Using SevenNet 0.13.0 with SevenNet-0, the lattice parameter a and elastic constant C12 were calculated for 13 crystals with the cubic Laves structure, and the table below presents them side by side.

```
crystal   a (Å)  C12 (GPa)
MgRu2    7.2889      170.8
MgZn2    7.3968       50.3
ZrCo2    6.9264      140.8
NaAs2    8.1529       47.7
NaBi2    9.4035       24.9
NaSb2    9.0028       35.3
ZrFe2    7.0495      115.4
Co2Mo    6.6476      233.4
ThRh2    7.6609      157.2
KSn2     9.2202       26.0
ThIr2    7.7152      195.4
ZrV2     7.3599      134.5
LaAl2    8.1437       52.2
```

The lattice parameter a ranges from 6.6476 Å for Co2Mo up to 9.4035 Å for NaBi2, so these two crystals mark the smallest and the largest lattice parameter a in the table. On the whole, the lattice parameter a and the elastic constant C12 move in opposite directions: where the lattice parameter a is larger, the elastic constant C12 is mostly lower, with some exceptions. Compare ThIr2 with ZrFe2: ThIr2 has the larger lattice parameter a, 7.7152 Å against 7.0495 Å, while its elastic constant C12 of 195.4 GPa is higher than the 115.4 GPa of ZrFe2. If we separate out the 3 crystals that contain sodium, their mean lattice parameter a is 8.8531 Å, while the others average 7.5409 Å. A clear group trend appears in NaAs2 8.1529 Å, NaSb2 9.0028 Å, NaBi2 9.4035 Å: as one element is exchanged for its heavier neighbour in the same group, the lattice parameter a grows at every step.